Consider the 8 point defects in crystals that contain oxygen in the table below, whose distance to the site's neighbours and change in volume per atom have been obtained from MACE-MPA-0 calculations run in MACE 0.3.16.

| crystal | crystal structure | defect | mean distance to neighbours (Å) | change in volume (%) |
|---|---|---|---|---|
| Li2ZrTeO6 | R3 | Mn-doped, cell of 40 atoms | 2.11 | 2.366 |
| WMoO6 | P4mm | 16.7% P, +1.5% biaxial strain in the (001) plane | 2.36 | 19.576 |
| Ba2ZrO4 | I4/mmm | Sr-doped, cell of 35 atoms | 2.86 | -0.821 |
| Zr3O | R-3c | C-doped, cell of 32 atoms | 2.28 | 0.086 |
| AlGaGeO5 | Pc | Cd-doped, cell of 32 atoms | 2.27 | 4.662 |
| MgZn5O6 | P3m1 | Cl-doped, cell of 48 atoms | 2.35 | 2.602 |
| Al2O3 | R-3c | Te-doped, cell of 40 atoms | 2.18 | 4.463 |
| MgZnO2 | P3m1 | 12.5% Ga | 1.91 | 0.579 |

The distance to the site's neighbours is largest for Sr-doped Ba2ZrO4, at 2.86 Å, and smallest for MgZnO2 with 12.5% Ga, at 1.91 Å. No clear connection between the change in volume per atom and the distance to the site's neighbours can be read from these values.